Crystals with the fcc structure, Fermi velocity, Poisson's ratio and volume per atom from calculation

The table lists the calculated Fermi velocity, Poisson's ratio and volume per atom of 6 crystals with the fcc structure, obtained with PW91 in SIESTA.

```
crystal	mean Fermi velocity (×10⁵ m/s)	Poisson's ratio	volume per atom (Å³)
Au	13.670	0.42	18.2
Pd	2.706	0.38	15.3
Ti	3.411	0.36	17.4
Cu	11.332	0.34	11.8
Co	3.787	0.30	10.9
Ir	7.623	0.25	14.6
```

Poisson's ratio and volume per atom tend to rise together, a higher Poisson's ratio mostly going with a larger volume per atom. Pd departs from this: its Poisson's ratio is higher than that of Ti (0.38 against 0.36), yet its volume per atom is smaller (15.3 Å³ against 17.4 Å³). Au has the largest volume per atom in the table, at 18.2 Å³, and Co the smallest, at 10.9 Å³.